## A table of maximum zone-centre phonon frequency without LO shift, elastic constant C11 and Poisson's ratio for crystals of space group P-31m

The maximum zone-centre phonon frequency without LO shift, elastic constant C11 and Poisson's ratio of 10 crystals of space group P-31m were calculated with MACE-MPA-0 in MACE, and the results are collected in the following table.

| crystal | max. phonon at Γ, no LO shift (cm⁻¹) | C11 (GPa) | Poisson's ratio |
|---|---|---|---|
| Zn2Al7 | 246 | 102 | 0.38 |
| Ni2Ir7 | 196 | 635 | 0.29 |
| Zr10AlSnPb6 | 303 | 204 | 0.26 |
| LiInPb2O6 | 550 | 216 | 0.31 |
| LiGaPb2O6 | 587 | 229 | 0.32 |
| LiScPb2O6 | 586 | 227 | 0.29 |
| Fe7Ni2 | 199 | 226 | 0.39 |
| SnSb2O6 | 605 | 203 | 0.33 |
| LiAlPb2O6 | 660 | 244 | 0.30 |
| Co7Ni2 | 236 | 382 | 0.28 |

If we compare the maximum zone-centre phonon frequency without LO shift with the elastic constant C11, no clear pattern emerges from these crystals. Along LiAlPb2O6 660 cm⁻¹, LiGaPb2O6 587 cm⁻¹, LiInPb2O6 550 cm⁻¹, where only one element is exchanged for its heavier neighbour in the same group, the maximum zone-centre phonon frequency without LO shift goes down each time.